Calculated band gap, formation energy and mean nearest-neighbour distance of crystals of space group Cmcm

Below are 9 crystals of space group Cmcm with their band gap, formation energy and mean nearest-neighbour distance. Every value comes from an mBEEF calculation in VASP.

```
crystal  band gap (eV)  formation energy (eV/atom)  mean nearest-neighbour distance (Å)
V3Ru              0.00                     −0.3705                                2.540
Ta3Ru             0.00                     −0.2839                                2.749
Ti3Ru             0.00                     −0.4030                                2.634
Ba2SrO3           3.28                     −2.8134                                2.639
MgTi2O5           3.33                     −3.3080                                1.881
Li4SnO4           3.36                     −2.1018                                1.939
BaSr2O3           3.41                     −2.8422                                2.571
MgZr2O5           4.96                     −3.5645                                2.019
Li4GeO4           5.23                     −2.2651                                1.835
```

Crystals with a larger band gap mostly have a smaller mean nearest-neighbour distance. Ba2SrO3 and V3Ru go against the tendency. With 3.28 eV against 0.00 eV, the band gap of Ba2SrO3 is larger, while its mean nearest-neighbour distance, 2.639 Å, is larger than that of V3Ru, 2.540 Å. BaSr2O3 and MgTi2O5 also break the trend. The band gap of BaSr2O3 is larger (3.41 eV vs. 3.33 eV), but its mean nearest-neighbour distance is larger (2.571 Å vs. 1.881 Å).